### The distance to the site's neighbours and change in volume per atom of point defects in crystals that contain nickel from calculation

Each row of the table is one of 9 point defects in crystals that contain nickel. The columns give the distance to the site's neighbours and change in volume per atom. All entries were obtained with PET-OMat-S in UPET.

| crystal | crystal structure | defect | mean distance to neighbours (Å) | change in volume (%) |
|---|---|---|---|---|
| MnFe3Ni2 | P4/mmm | 12.5% Cu | 2.52 | 0.533 |
| Fe3Ni2 | P4/mmm | 25% Pt | 2.65 | 5.741 |
| NiMoO4 | P2/c | Fe-doped, cell of 24 atoms | 2.14 | 1.639 |
| NiCu | P-6m2 | 6.67% Fe | 2.53 | 0.410 |
| Al2NiCu | P4/mmm | 6.25% Ga | 2.72 | 0.193 |
| NiSi2 | fluorite | 12.5% Zn | 2.47 | 3.438 |
| Ni4As3Se5 | R3 | Mg-doped, cell of 24 atoms | 2.64 | 4.064 |
| MnFe2Ni9 | P4/mmm | 5.56% Li | 2.50 | −0.096 |
| MgTiNi2Sb2 | I-42d | Co-doped, cell of 24 atoms | 2.58 | −0.096 |

In this table, the distance to the site's neighbours does not follow the change in volume per atom in any clear way.